The following 11 crystals of space group I4_1/a that contain oxygen are shown with formation energy and volume per atom. The calculations used SevenNet-0 and were run in SevenNet 0.13.0.

| crystal | formation energy (eV/atom) | volume per atom (Å³) |
|---|---|---|
| HfSnO4 | −2.56 | 11.64 |
| NaIO4 | −0.71 | 15.11 |
| ZrSnO4 | −2.46 | 11.92 |
| KIO4 | −0.79 | 18.68 |
| TiNbO4 | −2.69 | 10.48 |
| TiGeO4 | −2.26 | 9.90 |
| RbReO4 | −1.93 | 20.12 |
| ZrTiO4 | −3.22 | 11.03 |
| TaBiO4 | −2.24 | 13.71 |
| HfTiO4 | −3.31 | 10.74 |
| HfGeO4 | −2.64 | 10.53 |

At 20.12 Å³, the volume per atom of RbReO4 is the largest here. The volume per atom of TiGeO4, 9.90 Å³, is the smallest. A higher formation energy goes with a larger volume per atom in most cases here. Not every pair fits. For TiGeO4 the formation energy is −2.26 eV/atom, for ZrTiO4 it is −3.22 eV/atom, so TiGeO4 has the higher formation energy. Its volume per atom, 9.90 Å³, is still smaller than that of ZrTiO4, 11.03 Å³.